Using LDA in VASP, the Drude plasma energy and formation energy were calculated for 6 crystals that contain niobium, and the results are tabulated below.

| crystal | structure | Drude plasma energy (eV) | formation energy (eV/atom) |
|---|---|---|---|
| NbRe2 | CdI2 type | 8.434 | 0.007 |
| NbV | CsCl type | 8.718 | 0.062 |
| NbMo2 | CdI2 type | 8.375 | −0.078 |
| NbW2 | I4/mmm | 7.313 | −0.059 |
| TaNb | CsCl type | 9.467 | 0.001 |
| NbP | WC type | 2.366 | −1.078 |

- The highest Drude plasma energy belongs to TaNb and the lowest Drude plasma energy to NbP.
- Where the Drude plasma energy is higher, the formation energy is mostly higher too.
- Compare NbMo2 with NbW2: the Drude plasma energy is 8.375 eV against 7.313 eV, so higher for NbMo2, while the formation energy of NbMo2 is lower, −0.078 eV/atom against −0.059 eV/atom.